What we had here were 7 single layers, and for each of them we calculated the density of states near the Fermi level, work function and mean nearest-neighbour distance with PBEsol, using GPAW 26.7.0.

| crystal | DOS within 0.2 eV of the Fermi level (states/eV per atom) | work function (eV) | mean nearest-neighbour distance (Å) |
|---|---|---|---|
| HfSnTe4 | 0.315 | 5.2 | 2.874 |
| HfTe2 | 0.303 | 4.8 | 2.861 |
| SnCl5 | 0.752 | 6.9 | 2.608 |
| NbTeS | 1.131 | 5.1 | 2.561 |
| MnGeP2Te6 | 0.554 | 4.4 | 2.515 |
| HfNbMoS6 | 0.556 | 5.5 | 2.443 |
| YF | 1.720 | 3.0 | 2.343 |

Of all the crystals, HfSnTe4 had the largest mean nearest-neighbour distance, 2.874 Å, and YF had the smallest mean nearest-neighbour distance, 2.343 Å. There was a rough trend the other way round: a higher density of states near the Fermi level tended to come with a smaller mean nearest-neighbour distance. One exception was SnCl5 against MnGeP2Te6. SnCl5 had the higher density of states near the Fermi level (0.752 states/eV per atom against 0.554 states/eV per atom), yet its mean nearest-neighbour distance was larger, 2.608 Å against 2.515 Å.